Computed elastic constant C13, transverse speed of sound and minimum optical phonon frequency for crystals that contain ruthenium

We calculated the elastic constant C13, transverse speed of sound and minimum optical phonon frequency of 16 crystals that contain ruthenium with PET-OMAD-S, using UPET 0.3.1, and collect the results here.

| crystal | C13 (GPa) | transverse speed of sound (km/s) | min. optical phonon at Γ (cm⁻¹) |
|---|---|---|---|
| BaRu2As2 (I4/mmm) | 56.3 | 2.232 | 82.1 |
| YRu2Si2 (I4/mmm) | 107.2 | 3.190 | 134.5 |
| TaAlRu2 (P4/mmm) | 139.9 | 3.257 | 144.0 |
| Be2PtRu (P4/mmm) | 143.6 | 2.853 | 110.8 |
| V2Ru3Ge2 (R3m) | 146.4 | 3.125 | 127.3 |
| ZnRu2Si (P4/mmm) | 153.1 | 3.142 | 109.9 |
| Ru3Si2 (P-3m1) | 153.2 | 2.800 | 116.5 |
| AlGaRu2 (P4/mmm) | 161.4 | 3.184 | 134.9 |
| TiCuRuW (P4mm) | 168.5 | 2.541 | 159.7 |
| Ti2NbRu3 (P4/mmm) | 171.4 | 3.043 | 103.6 |
| NiRu2Mo (P-6m2) | 176.9 | 3.083 | 103.5 |
| TaNbRu2 (P4/mmm) | 189.0 | 2.444 | 111.7 |
| RuWN (P4/nmm) | 189.8 | 3.023 | 72.0 |
| IrRu (P4/mmm) | 200.2 | 3.787 | 163.4 |
| TaNb2Ru3 (P4/mmm) | 207.7 | 2.253 | 49.0 |
| TiRu6Mo (P4/mmm) | 218.5 | 3.253 | 127.5 |

In this table, TiRu6Mo has the highest elastic constant C13, at 218.5 GPa, and BaRu2As2 the lowest, at 56.3 GPa. The elastic constant C13 and the minimum optical phonon frequency do not show any clear connection across these crystals. For TiCuRuW and Ti2NbRu3, the elastic constant C13 hardly differs (168.5 GPa against 171.4 GPa), whereas the minimum optical phonon frequency does (159.7 cm⁻¹ against 103.6 cm⁻¹).